**Table of Poisson's ratio and minimum optical phonon frequency for crystals of space group Pmm2**

Here is what I got for 11 crystals of space group Pmm2. The table lists their Poisson's ratio and minimum optical phonon frequency, all calculated with PET-OMAD-S in UPET.

```
crystal     Poisson's ratio  min. optical phonon at Γ (cm⁻¹)
Ti3NbSi8              0.219                            105.7
ScAuTeS               0.241                             55.5
GeSn6C5               0.250                             64.7
Ta3VW2N6              0.255                            111.5
HfNb2MoAs4            0.255                             59.6
Ga3InSb4              0.279                             39.7
HfTa2MoC4             0.280                             52.2
In4SbAs2P             0.303                             39.9
In4Sb3P               0.305                             36.7
GaInBiAs              0.322                             38.0
Al4SbAs2N             0.324                             53.6
```

I get the highest Poisson's ratio for Al4SbAs2N, 0.324, and the lowest Poisson's ratio for Ti3NbSi8, 0.219. Crystals with a higher Poisson's ratio mostly have a lower minimum optical phonon frequency, though not in every case. I'd point to Al4SbAs2N and Ga3InSb4 as one exception. The Poisson's ratio is 0.324 for Al4SbAs2N and 0.279 for Ga3InSb4, while the minimum optical phonon frequency is 53.6 cm⁻¹ for Al4SbAs2N and 39.7 cm⁻¹ for Ga3InSb4, so the minimum optical phonon frequency of Al4SbAs2N is higher despite its higher Poisson's ratio. The 4 crystals that contain antimony have a mean Poisson's ratio of 0.303, the others one of 0.260.

These results don't settle whether each crystal can be made, and some of them are purely hypothetical.